Here are calculated values for 17 point defects in crystals that contain silicon, covering distance to the site's neighbours and change in volume per atom, obtained with MACE-MPA-0 using MACE 0.3.16.

```
crystal      crystal structure                                                               defect  mean distance to neighbours (Å)  change in volume (%)
Si3Sn                     C2/m                                                             12.5% Ga                            2.503                  -1.8
TiNbSi4                   F222                                                             6.25% Zn                            2.857                   0.6
CoNiSi4                   R-3m                                                             4.17% Al                            2.400                   0.4
NiSi                      Pnma                                                               25% Fe                            2.470                  -0.9
TiSi                      Pnma                                                             6.25% Bi                            2.745                   3.0
Si5Ge3Sn3C5                 Pm                                                                10% B                            1.945                   0.1
In2Si2O7                  C2/m                                           Ga-doped, cell of 44 atoms                            1.828                   1.7
Si                    P6_3/mmc                      25% N, −1.5% biaxial strain in the (0001) plane                            2.094                 -17.9
SiC                zinc blende                                                              12.5% P                            2.137                   6.7
SiGe                      Imm2                                            S-doped, cell of 32 atoms                            2.617                  -1.1
Mo4Si3Ge5                   Pm                                                               20% As                            2.823                   0.1
MgSiN2                    P3m1                                           Al-doped, cell of 36 atoms                            1.768                   0.4
Si2GeC3                   P3m1                                                             6.25% Al                            2.001                   0.6
TiSi2                     Cmcm                                           In-doped, cell of 30 atoms                            2.845                   1.8
Ni3PdSi4                    Pm                                                             8.33% Zn                            2.605                   1.5
Si2GeSn                   P3m1                                                             5.56% Ga                            2.526                   0.4
CoSi                        R3  Bi-doped, +1.6% biaxial strain in the (111) plane, cell of 32 atoms                            2.681                   2.6
```

The change in volume per atom is largest for SiC with 12.5% P, at 6.7 %, and smallest for Si with 25% N, at -17.9 %. Comparing the distance to the site's neighbours with the change in volume per atom row by row, no consistent pattern shows up.